# Densities of states near the Fermi level of crystals of space group P6_3/mmc

The table that follows gathers 9 crystals of space group P6_3/mmc together with their densities of states near the Fermi level. The values are not measured but calculated, with WC as implemented in FLEUR. Before these calculations, I relaxed the structures with a different method, r2SCAN. I have included the mean atomic mass for reference. It is taken from the formula, not computed.

| crystal | mean atomic mass (u) | DOS within 0.2 eV of the Fermi level (states/eV per atom) |
|---|---|---|
| Ni3Sb | 74 | 0.79 |
| MoC | 54 | 0.35 |
| Nb2CS | 57 | 0.45 |
| Pd | 106 | 2.25 |
| Ru3Ge | 94 | 1.50 |
| MgSe2 | 61 | 0.13 |
| CoPdSi | 64 | 0.61 |
| TaGe | 127 | 0.86 |
| Os3Ge | 161 | 1.10 |

The density of states near the Fermi level ranges from 0.13 states/eV per atom for MgSe2 to 2.25 states/eV per atom for Pd. There is a tendency, though not a strict one, for the density of states near the Fermi level to increase with the mean atomic mass. I note an exception in TaGe and Ru3Ge. Although TaGe has a higher mean atomic mass (127 u) than Ru3Ge (94 u), its density of states near the Fermi level of 0.86 states/eV per atom is lower than the 1.50 states/eV per atom found for Ru3Ge.